### Table of volume per atom, density and formation energy for crystals of space group P4/mmm

The table lists the volume per atom, density and formation energy of 12 crystals of space group P4/mmm, calculated with PBEsol in VASP. Unlike the other columns, the mean atomic mass requires no calculation, only the formula.

```
crystal     volume per atom (Å³)  density (g/cm³)  mean atomic mass (u)  formation energy (eV/atom)
Na2AlAuCl6                 25.08              3.2                  48.3                       -1.19
CaCrO2                     11.69              4.4                  31.0                       -2.23
Ca2InSbO6                  13.27              5.2                  41.3                       -2.06
V2GaAgO6                   10.50              5.9                  37.5                       -1.66
MgIn2GeO6                  10.83              6.5                  42.3                       -1.36
CoNiSi2                    10.66              6.8                  43.4                       -0.47
Nb2SnPbO6                  13.08              7.7                  60.8                       -2.06
Mn6GeSnC2                  10.92              8.3                  54.5                       -0.14
MgPd5P                     14.77              9.4                  83.9                       -0.61
Hg2TeSe                    25.10             10.1                 151.9                       -0.07
In2Ag9Au                   17.38             11.1                 116.5                       -0.06
NiAg2Au4Pt                 15.87             16.4                 157.2                        0.04
```

No crystal in the table exceeds the volume per atom of Hg2TeSe, which is 25.10 Å³. None falls below that of V2GaAgO6, which is 10.50 Å³. Where the volume per atom is larger, the mean atomic mass is mostly higher too. An exception is Na2AlAuCl6. With a larger volume per atom than MgPd5P (25.08 Å³ and 14.77 Å³), it has the lower mean atomic mass (48.3 u and 83.9 u). Another case concerns CaCrO2 and CoNiSi2. The volume per atom is larger for CaCrO2 (11.69 Å³ versus 10.66 Å³), and yet the mean atomic mass of CaCrO2 (31.0 u) is lower than that of CoNiSi2 (43.4 u).

It should be kept in mind that such calculations do not establish whether these crystals can all be made. Some exist only on paper.